The table lists the outward shift of the neighbours and density of states near the Fermi level of 9 hafnium vacancies. All values were calculated with PBE in Quantum ESPRESSO.

| crystal | crystal structure | defect | mean outward shift of neighbours (Å) | DOS within 0.4 eV of the Fermi level (states/eV per atom) |
|---|---|---|---|---|
| HfRh3 | Cu3Au type | Hf vacancy, cell of 31 atoms | -0.059 | 1.05 |
| SrHfRu2Si2 | P4mm | Hf vacancy, cell of 23 atoms | -0.014 | 0.60 |
| HfTa2NbC3 | R3m | Hf vacancy, cell of 27 atoms | 0.038 | 0.39 |
| HfNbCN | R3m | Hf vacancy, cell of 27 atoms | 0.069 | 0.27 |
| HfNbN2 | P-6m2 | Hf vacancy, cell of 35 atoms | 0.074 | 0.29 |
| HfC | I4/mmm | Hf vacancy, −0.8% biaxial strain in the (001) plane, cell of 31 atoms | 0.090 | 0.25 |
| Hf5CN4 | R-3m | Hf vacancy (site 3 of 3), cell of 29 atoms | 0.098 | 0.24 |
| Zr2HfCN2 | P3m1 | Hf vacancy, cell of 23 atoms | 0.110 | 0.19 |
| Zr2HfN3 | I4/mmm | Hf vacancy, cell of 29 atoms | 0.129 | 0.26 |

The outward shift of the neighbours ranges from -0.059 Å for the Hf vacancy in HfRh3 to 0.129 Å for the Hf vacancy in Zr2HfN3. Crystals with a higher density of states near the Fermi level mostly have a smaller outward shift of the neighbours. The Hf vacancy in Zr2HfN3 and the Hf vacancy in Hf5CN4 go against this tendency. The density of states near the Fermi level of the Hf vacancy in Zr2HfN3 is higher, at 0.26 states/eV per atom against 0.24 states/eV per atom. Yet its outward shift of the neighbours is larger, at 0.129 Å against 0.098 Å. The mean outward shift of the neighbours is 0.096 Å for the 5 crystals that contain nitrogen. It is 0.014 Å for all other crystals.